This table contains calculated values of the band gap on the k-point mesh and net spin moment per atom for 8 crystals that contain nickel. The calculations were made with r2SCAN in VASP 6.6.1. The calculations were based on structures previously relaxed with PBE+U. Zero stands for any gap under 0.1 eV. Mean atomic masses are taken from the chemical formula and are not results of the calculations.

| crystal | gap on the k-point mesh (eV) | net moment per atom (μB) | mean atomic mass (u) |
|---|---|---|---|
| KNiN3O9 (P-6c2) | 2.41 | 0.00 | 20.3 |
| LiNi2SnF9 (Cccm) | 1.74 | 0.00 | 31.8 |
| KMgNiF6 (Imma) | 1.02 | 0.00 | 26.2 |
| YNiF6 (P4_2/mcm) | 0.57 | 0.38 | 32.7 |
| Ni2AsP2O10 (P2_1/m) | 0.20 | 0.00 | 27.6 |
| Ca2MnNiO5 (Ima2) | 0.00 | 0.11 | 30.4 |
| MnNi3Cu4O8 (R-3m) | 0.00 | 0.44 | 38.3 |
| K4NiCu3F12 (Im-3m) | 0.00 | 0.05 | 31.7 |

The net spin moment per atom mostly increases along with the mean atomic mass. This does not hold for LiNi2SnF9 and Ca2MnNiO5. The mean atomic mass of LiNi2SnF9 is higher, 31.8 u against 30.4 u, while its net spin moment per atom is smaller, 0.00 μB against 0.11 μB. A mean net spin moment per atom of 0.02 μB is found for the 3 crystals that contain potassium, compared with 0.19 μB for the rest. No statement on whether these crystals can be made is implied by the calculations. Some of them have not been made and exist only on paper.